8 crystals of space group Cmm2 that contain phosphorus were calculated with PBEsol in VASP. The table gives their density, lattice parameter a and formation energy. Unlike the other columns, mean atomic mass follows directly from the formula.

\begin{tabular}{lrrrr}
\hline
crystal & density (g/cm³) & a (Å) & mean atomic mass (u) & formation energy (eV/atom) \\
\hline
In2B2SbP3 & 5.0 & 6.4916 & 58.2 & 0.151 \\
GaB3Sb2P2 & 5.1 & 7.1075 & 51.0 & 0.187 \\
AlGaIn2As2P2 & 4.7 & 8.1165 & 67.3 & -0.291 \\
Al2In2SbP3 & 4.2 & 8.2036 & 62.3 & -0.258 \\
AlIn3As2P2 & 4.8 & 8.2914 & 72.9 & -0.261 \\
GaIn3Sb2P2 & 5.3 & 8.5594 & 90.0 & -0.104 \\
AlIn3Sb2P2 & 5.0 & 8.5756 & 84.6 & -0.129 \\
Y3ZnTlAs2P2 & 4.6 & 8.9789 & 83.1 & -0.726 \\
\hline
\end{tabular}

A higher formation energy tends to go with a higher density in this set. Al2In2SbP3 and AlGaIn2As2P2 go against this: Al2In2SbP3 has the higher formation energy (-0.258 eV/atom against -0.291 eV/atom), yet its density is lower, 4.2 g/cm³ against 4.7 g/cm³. 4 entries contain aluminium. Their density averages 4.7 g/cm³, compared with 5.0 g/cm³ for the others.